**Computed formation energy, density, lattice parameter b and lattice parameter a of crystals of space group P2/m that contain nitrogen**

The table lists the formation energy, density, lattice parameter b and lattice parameter a of 11 crystals of space group P2/m that contain nitrogen, calculated at the PBE level with SIESTA 5.4.2.

| crystal | formation energy (eV/atom) | density (g/cm³) | b (Å) | a (Å) |
|---|---|---|---|---|
| Zr3Hf3CN5 | −1.8147 | 10.15 | 3.249 | 5.6450 |
| Zr2HfN3 | −1.9730 | 9.24 | 3.239 | 5.6250 |
| Hf3Nb3CN5 | −1.4553 | 10.80 | 3.184 | 5.5516 |
| Hf3Mo3CN5 | −1.0402 | 11.19 | 3.161 | 5.4670 |
| ZrTiN2 | −1.9122 | 6.32 | 3.144 | 5.4392 |
| Hf2TiTaN4 | −1.7143 | 12.06 | 3.159 | 5.4254 |
| Hf3Ti3CN5 | −1.7656 | 9.61 | 3.152 | 5.4236 |
| HfTiTaNbN4 | −1.5663 | 10.67 | 3.123 | 5.3914 |
| HfTiNbWN4 | −1.3043 | 10.87 | 3.111 | 5.3734 |
| Hf2TiVN4 | −1.7273 | 9.94 | 3.148 | 5.3270 |
| HfTiNbRuN4 | −1.1530 | 9.25 | 3.161 | 5.2851 |

The lattice parameter a ranges from 5.2851 Å for HfTiNbRuN4 to 5.6450 Å for Zr3Hf3CN5. The lattice parameter a generally follows the lattice parameter b, being larger in crystals whose lattice parameter b is larger. This tendency is not without exceptions. Although HfTiNbRuN4 has the larger lattice parameter b (3.161 Å against 3.144 Å for ZrTiN2), its lattice parameter a of 5.2851 Å is smaller than that of ZrTiN2, 5.4392 Å. As PBE commonly overestimates volumes by a small amount, the derived densities tend to fall slightly short of measurement. Whether all of these crystals can actually be made is not determined by calculations of this type, and some exist only in theory.